This exercise uses 9 crystals that contain gallium. Their minimum direct gaps come from calculations with HSE06 in VASP. Before these calculations, the structures had been relaxed with PBEsol. The mean atomic mass does not come from the calculations. It is found from the formula alone.

| crystal | structure | mean atomic mass (u) | minimum direct gap (eV) |
|---|---|---|---|
| YGa2N3 | Immm | 45.1 | 2.16 |
| Ga3SbP2 | Imm2 | 65.5 | 1.56 |
| Ga2In3As2P3 | Imm2 | 72.7 | 1.22 |
| GaCuW2O8 | P2 | 52.4 | 1.37 |
| Ga4InP5 | I-4m2 | 54.9 | 2.19 |
| ScGaN2O8 | P-4 | 22.6 | 6.11 |
| ScGaO3 | R32 | 32.5 | 5.75 |
| GaAgO2 | R-3m | 52.4 | 3.49 |
| AlGaIn2Sb4 | Pm | 101.7 | 0.84 |

- As a rule, the mean atomic mass is lower in the crystals whose minimum direct gap is larger. The rule is not strict.
- The trend fails for Ga4InP5 and GaCuW2O8. Their minimum direct gap values are 2.19 eV and 1.37 eV. Their mean atomic mass values are 54.9 u and 52.4 u. The mean atomic mass of Ga4InP5 is higher, although its minimum direct gap is larger.
- Now group the crystals. Those that contain oxygen number 4. Their minimum direct gap averages 4.18 eV, against 1.59 eV for the others.
- The minimum direct gap ranges from 0.84 eV for AlGaIn2Sb4 to 6.11 eV for ScGaN2O8.